### Table of Young's modulus and density across crystals that contain indium

For 7 crystals that contain indium we calculated the Young's modulus and density with PBE, using VASP 6.6.1. The results are collected in the table below.

| crystal | Young's modulus (GPa) | density (g/cm³) |
|---|---|---|
| GaInN2 (P-4m2) | 184 | 6.388 |
| GaInCu2O4 (P2/m) | 121 | 6.079 |
| Al2InBi2As (Cm) | 57 | 5.788 |
| InCuTe2 (P-4m2) | 50 | 5.746 |
| In4SbP3 (Amm2) | 68 | 4.853 |
| Al3InSbAs3 (R3m) | 82 | 4.247 |
| Na3In (Fm-3m) | 13 | 2.547 |

The highest density in the table belongs to GaInN2, and the lowest density belongs to Na3In. In most rows, a higher density is paired with a higher Young's modulus. Treat this as a tendency, not a rule. Al2InBi2As and Al3InSbAs3 go against this tendency. The density of Al2InBi2As (5.788 g/cm³) is higher than that of Al3InSbAs3 (4.247 g/cm³), yet its Young's modulus (57 GPa) is lower than the Young's modulus of Al3InSbAs3 (82 GPa).